Crystals that contain lead: bulk modulus, maximum zone-centre phonon frequency without LO shift, Young's modulus and minimum optical phonon frequency from calculation

This table reports the bulk modulus, maximum zone-centre phonon frequency without LO shift, Young's modulus and minimum optical phonon frequency of 15 crystals that contain lead, calculated with PET-OMAD-S using UPET.

```
crystal     structure  bulk modulus (GPa)  max. phonon at Γ, no LO shift (cm⁻¹)  Young's modulus (GPa)  min. optical phonon at Γ (cm⁻¹)
IrPb             R-3m              141.07                                 154.7                  67.47                              101
KPbSb          P4/nmm               19.10                                 107.2                  10.71                               52
Si5Ge6Pb           C2               68.03                                 391.5                  91.80                               51
SnPbS4            I-4               13.61                                 329.5                  20.91                               49
Cd2Pb3Te5        C2/m               44.47                                 112.1                  48.93                               32
In2PbP2          Cmcm               43.68                                 449.5                  42.89                               30
Pb6Te2Se3S         Pm               46.70                                 163.9                  59.09                               25
GePb5C4           R3m               72.10                                 520.8                  65.65                               23
Sc2PbTe4         Pnma               42.20                                 242.9                  54.45                               22
GePb2C2           R3m               70.07                                 706.8                  64.32                               18
Pb3C               Pm               20.19                                1619.1                  14.15                               12
PtPbTeSe       P4/mmm               83.21                                 172.6                  69.51                              -69
Nb2PbO6         P-31m               93.61                                 696.5                 101.78                              -74
Li2PbPN        P4/mmm               64.09                                 574.1                  80.23                             -107
Pb2HN            R-3m               52.90                                 357.5                 105.18                             -353
```

Crystals with a higher Young's modulus tend to have a higher bulk modulus as well. An exception is Pb2HN: its Young's modulus (105.18 GPa) is higher than that of IrPb (67.47 GPa), yet its bulk modulus, 52.90 GPa, is lower than that of IrPb (141.07 GPa). The lowest Young's modulus is found for KPbSb (10.71 GPa), the highest Young's modulus for Pb2HN (105.18 GPa). In the table of phonon frequencies, imaginary modes are listed as negative values. Their presence shows that the structure, as given, is not stable.